# Calculated volume per atom and minimum direct gap for crystals that contain germanium

Here we look at 15 crystals that contain germanium. The table shows their volume per atom and minimum direct gap. We calculated these values with PBEsol, using VASP. The mean atomic mass is not a calculated result. It follows directly from the chemical formula.

| crystal | mean atomic mass (u) | volume per atom (Å³) | minimum direct gap (eV) |
|---|---|---|---|
| Si6GeSnO16 (C2) | 25.7 | 15.332 | 3.9 |
| Mg4SiGeO8 (P3m1) | 23.3 | 10.733 | 3.9 |
| HfAl4Si2GeO14 (Cm) | 29.1 | 10.837 | 3.9 |
| Ca2SiGeN4 (I-4) | 29.6 | 12.452 | 3.7 |
| Ti3GeO8 (P3) | 28.7 | 23.151 | 3.6 |
| ScNbSiGeO8 (I-4m2) | 30.5 | 10.796 | 3.4 |
| Li8GeSnO8 (Amm2) | 20.8 | 10.047 | 3.2 |
| HfSiGeN4 (I2_12_12_1) | 47.9 | 10.991 | 2.9 |
| Si3Ge2SnN8 (Cc) | 32.9 | 12.059 | 2.8 |
| Ti3GeO8 (Cm) | 28.7 | 11.213 | 2.6 |
| GeSiO3 (cubic perovskite) | 29.7 | 9.148 | 2.4 |
| HfSiGe2O8 (C2/m) | 40.0 | 9.688 | 2.4 |
| ZnGe2O3 (C2/m) | 43.1 | 13.630 | 2.1 |
| ZrGeO4 (Pmn2_1) | 38.0 | 11.084 | 2.0 |
| GeSnC2 (P-4m2) | 53.8 | 13.822 | 1.5 |

Now compare the mean atomic mass with the minimum direct gap. Crystals with a higher mean atomic mass mostly have a smaller minimum direct gap. This is a tendency, not a strict rule. Take HfAl4Si2GeO14 and Li8GeSnO8 as a counterexample. Their mean atomic mass values are 29.1 u and 20.8 u. Their minimum direct gap values are 3.9 eV and 3.2 eV. So HfAl4Si2GeO14 has the higher mean atomic mass, but its minimum direct gap is larger. ScNbSiGeO8 and Ti3GeO8 (Cm) give a further exception. Look first at the mean atomic mass. ScNbSiGeO8 has 30.5 u, and Ti3GeO8 (Cm) has 28.7 u. Now look at the minimum direct gap. ScNbSiGeO8 has 3.4 eV, and Ti3GeO8 (Cm) has 2.6 eV. So the minimum direct gap of ScNbSiGeO8 is larger, even though its mean atomic mass is higher. HfAl4Si2GeO14 and Ti3GeO8 (Cm) make an instructive pair. The mean atomic mass is 29.1 u for HfAl4Si2GeO14 and 28.7 u for Ti3GeO8 (Cm). The minimum direct gap, however, is 3.9 eV for HfAl4Si2GeO14 and 2.6 eV for Ti3GeO8 (Cm).